# Properties of crystals that contain magnesium: band gap, elastic constant C44 and Young's modulus

Calculations with PBEsol in Quantum ESPRESSO 7.5 supplied the band gap, elastic constant C44 and Young's modulus shown below for 9 crystals that contain magnesium.

| crystal | structure | band gap (eV) | C44 (GPa) | Young's modulus (GPa) |
|---|---|---|---|---|
| Mg3CuO4 | Pm-3m | 0.0 | 119 | 265.0 |
| MgSiO3 | R-3c | 3.7 | 45 | 148.0 |
| MgZr2IN3 | P4/mmm | 0.0 | 24 | 146.5 |
| MgRh2O4 | spinel | 1.1 | 60 | 136.0 |
| MgIr2O4 | spinel | 1.0 | 41 | 109.6 |
| Mg3Pd | Cu3Au type | 0.0 | 57 | 81.4 |
| MgZn5Se6 | P3m1 | 1.3 | 20 | 65.5 |
| MgBeSe2 | P3m1 | 2.6 | 16 | 61.2 |
| Mg3HgSe4 | P-43m | 1.3 | 21 | 39.7 |

The elastic constant C44 is highest for Mg3CuO4 and lowest for MgBeSe2, the two values being 119 GPa and 16 GPa. A higher Young's modulus generally goes with a higher elastic constant C44 in this table, with some exceptions. One exception is MgZr2IN3: its Young's modulus of 146.5 GPa is higher than the 81.4 GPa of Mg3Pd, but its elastic constant C44, 24 GPa, is lower than that of Mg3Pd, 57 GPa. The 3 crystals that contain selenium have a mean elastic constant C44 of 19 GPa, against 58 GPa for the others.